Formation energies of crystals of space group Immm

Calculations with PBEsol in SIESTA gave the formation energies of 14 crystals of space group Immm. The table below shows the results. The mean atomic mass is not a calculated result. It follows from the chemical formula.

| crystal | formation energy (eV/atom) | mean atomic mass (u) |
|---|---|---|
| BaY2MnO5 | -3.012 | 50 |
| Si3SnO8 | -2.450 | 28 |
| ScZr2N3 | -2.277 | 45 |
| Sc2AlN3 | -2.024 | 26 |
| Ti3CN2 | -1.812 | 31 |
| Hf2TiC3 | -0.993 | 73 |
| TiNb2C3 | -0.802 | 45 |
| WMo3Si8 | -0.562 | 58 |
| TiNbSi2 | -0.553 | 49 |
| Pb3TeSe2 | -0.511 | 151 |
| Sn3TeSe2 | -0.416 | 107 |
| Ge3TeSe2 | -0.194 | 84 |
| BiSbSe3 | -0.133 | 114 |
| AlCoCu2 | -0.133 | 53 |

- Crystals with a higher formation energy mostly have a higher mean atomic mass as well.
- The tendency does not hold for Ti3CN2 and BaY2MnO5. The formation energy of Ti3CN2 is higher: -1.812 eV/atom against -3.012 eV/atom. But its mean atomic mass is lower: 31 u against 50 u.
- The mean formation energy is -2.038 eV/atom for the 3 crystals that contain nitrogen. It is -0.887 eV/atom for the rest.
- In the series Ge3TeSe2 -0.194 eV/atom, Sn3TeSe2 -0.416 eV/atom, Pb3TeSe2 -0.511 eV/atom, one element moves down its group. The formation energy falls at each step.